### Elastic constant C12, elastic constant C33, Young's modulus and elastic constant C44 across crystals of three elements

Using MACE with MACE-MPA-0, we computed the elastic constant C12, elastic constant C33, Young's modulus and elastic constant C44 of 12 crystals of three elements. The table summarizes the results.

\begin{tabular}{lrrrr}
\hline
crystal & C12 (GPa) & C33 (GPa) & Young's modulus (GPa) & C44 (GPa) \\
\hline
NaAlH4 (I-4m2) & 24 & 43.9 & 22.29 & 3.6 \\
ScInO3 (R3c) & 134 & 234.2 & 186.66 & 70.9 \\
Cr3FeSi4 (R3) & 102 & 269.4 & 263.11 & 109.0 \\
TiTaIr2 (P4/mmm) & 171 & 423.2 & 250.51 & 87.3 \\
TaV4C5 (I4/mmm) & 258 & 672.2 & 485.03 & 148.6 \\
Zn3GeO4 (P4/mmm) & 104 & 187.2 & 107.19 & 39.1 \\
Al3FeCo4 (P4/mmm) & 133 & 289.2 & 268.20 & 137.2 \\
NaBiO3 (R3c) & 63 & 114.4 & 111.71 & 48.1 \\
V3Al3N8 (P-6) & 120 & 259.4 & 104.75 & 36.2 \\
ZrWC2 (P-6m2) & 193 & 410.0 & 362.86 & 154.4 \\
ScZnTl (P6\_3/mmc) & 57 & 125.7 & 108.34 & 41.6 \\
BeGeN2 (I-42d) & 138 & 313.5 & 347.57 & 203.9 \\
\hline
\end{tabular}

Of all entries, TaV4C5 has the highest Young's modulus, at 485.03 GPa, and NaAlH4 the lowest, at 22.29 GPa. On the whole, entries whose Young's modulus is higher also show a higher elastic constant C44. TaV4C5 runs against this trend: its Young's modulus is higher than that of BeGeN2 (485.03 GPa against 347.57 GPa), yet its elastic constant C44, at 148.6 GPa, is lower than the 203.9 GPa of BeGeN2.